The table gives maximum atomic spin moment and gap between filled and empty levels for 15 point defects in crystals that contain yttrium, calculated with HSE06 in VASP. Crystal structures were relaxed with r2SCAN before these calculations.

| crystal | crystal structure | defect | max. spin moment of an atom (μB) | gap between filled and empty levels (eV) |
|---|---|---|---|---|
| YGa2InN4 | I-4 | Ca-doped, cell of 32 atoms | 0.18 | 0.0 |
| YScAlInN4 | P2/m | Sc vacancy, cell of 31 atoms | 0.35 | 0.0 |
| YScO3 | R32 | N-doped, cell of 30 atoms | 0.55 | 2.5 |
| YTaO4 | P2/c | Ru-doped, cell of 24 atoms | 2.06 | 2.6 |
| YSiTe3 | – | Si-on-Te antisite, sheet, cell of 40 atoms | 0.44 | 1.4 |
| YVO4 | I4_1/a | Ti-doped, cell of 24 atoms | 0.32 | 0.2 |
| YAl3B4O12 | R32 | Zn-doped, cell of 40 atoms | 0.21 | 0.4 |
| YN | rock salt | Si-doped, cell of 54 atoms | 0.22 | 0.0 |
| YSc2InN4 | I4/mmm | Y vacancy, cell of 31 atoms | 0.36 | 0.0 |
| Y3TaO7 | Cmcm | Hf-doped, cell of 44 atoms | 0.24 | 0.0 |
| YHSe | P-6m2 | Sb-doped, cell of 24 atoms | 0.29 | 0.0 |
| YCuO2 | R-3m | Ti-doped, cell of 28 atoms | 0.88 | 2.4 |
| Y2O3 | P-3m1 | 11.1% N | 0.55 | 1.8 |
| YClO | P4/nmm | Y vacancy, cell of 23 atoms | 0.57 | 0.6 |
| Y3InN4 | R-3m | Cd-doped, cell of 32 atoms | 0.14 | 0.0 |

Among the crystals, the 5 that contain nitrogen average 0.0 eV in gap between filled and empty levels. The others average 1.2 eV. Crystals with a larger gap between filled and empty levels mostly have a larger maximum atomic spin moment as well. Zn-doped YAl3B4O12 goes against this. Its gap between filled and empty levels is larger than that of the Sc vacancy in YScAlInN4 (0.4 eV against 0.0 eV), yet its maximum atomic spin moment is smaller (0.21 μB against 0.35 μB).